The table lists 7 films that contain barium with their density of states near the Fermi level and work function. We calculate all values with r2SCAN in GPAW. PBEsol provides the relaxed structures. The calculations here start from them.

| crystal | crystal structure | film | DOS within 0.2 eV of the Fermi level (states/eV per atom) | work function (eV) |
|---|---|---|---|---|
| CsRb3Ba2(010) | – | 13 Å, Ba at the surface | 1.5 | 2.3 |
| Ba4Sr(100) | I4/m | 16.2 Å | 1.2 | 2.3 |
| BaHg(110) | CsCl type | 8.7 Å | 0.8 | 2.5 |
| Ba2SiGe(010) | – | 8 Å, Si at the surface | 0.8 | 3.2 |
| BaSi2(11-20) | P-3m1 | 10.1 Å | 0.3 | 3.1 |
| BaGa4Sn(11-20) | P3m1 | 4.8 Å | 0.3 | 3.6 |
| BaMg2Ge2(100) | – | 9 Å, Mg at the surface | 0.3 | 3.1 |

The table shows a trend. The density of states near the Fermi level is usually lower in crystals whose work function is larger. An exception is Ba2SiGe(010) against BaSi2(11-20): Ba2SiGe(010) has the larger work function of the two (3.2 eV against 3.1 eV), yet its density of states near the Fermi level of 0.8 states/eV per atom is higher than that of BaSi2(11-20) (0.3 states/eV per atom).